**Density of states near the Fermi level, band gap and lattice parameter a of crystals of space group Fm-3m that contain oxygen**

Calculated density of states near the Fermi level, band gap and lattice parameter a are tabulated for 14 crystals of space group Fm-3m that contain oxygen. Calculations were done with PBE in GPAW.

| crystal | DOS within 0.2 eV of the Fermi level (states/eV per atom) | band gap (eV) | a (Å) |
|---|---|---|---|
| CoGe2TeO6 | 0.59 | 0.00 | 7.858 |
| Ba2TiMoO6 | 0.36 | 0.00 | 8.097 |
| CaLaTi2O6 | 0.27 | 0.00 | 7.850 |
| Ca2TiMoO6 | 0.34 | 0.00 | 7.840 |
| Sr2TaSnO6 | 0.20 | 0.00 | 8.377 |
| Ba2TiTaO6 | 0.24 | 0.00 | 8.170 |
| ZrNbPb2O6 | 0.39 | 0.00 | 8.255 |
| TiMoPb2O6 | 0.39 | 0.00 | 7.993 |
| Ba2TaRuO6 | 0.36 | 0.00 | 8.168 |
| MgIrPb2O6 | 0.58 | 0.00 | 7.989 |
| Sr2OsGeO6 | 0.39 | 0.00 | 7.850 |
| BaSrNb2O6 | 0.25 | 0.00 | 8.177 |
| Ba2CoMoO6 | 0.46 | 0.00 | 8.125 |
| Ba2CaOsO6 | 0.48 | 0.00 | 8.436 |

Of all entries, Ba2CaOsO6 has the largest lattice parameter a (8.436 Å) and Ca2TiMoO6 the smallest (7.840 Å). Knowing the lattice parameter a of a crystal here says little about its density of states near the Fermi level. A mean lattice parameter a of 8.238 Å is found for the 3 crystals that contain tantalum, against 8.043 Å for the rest.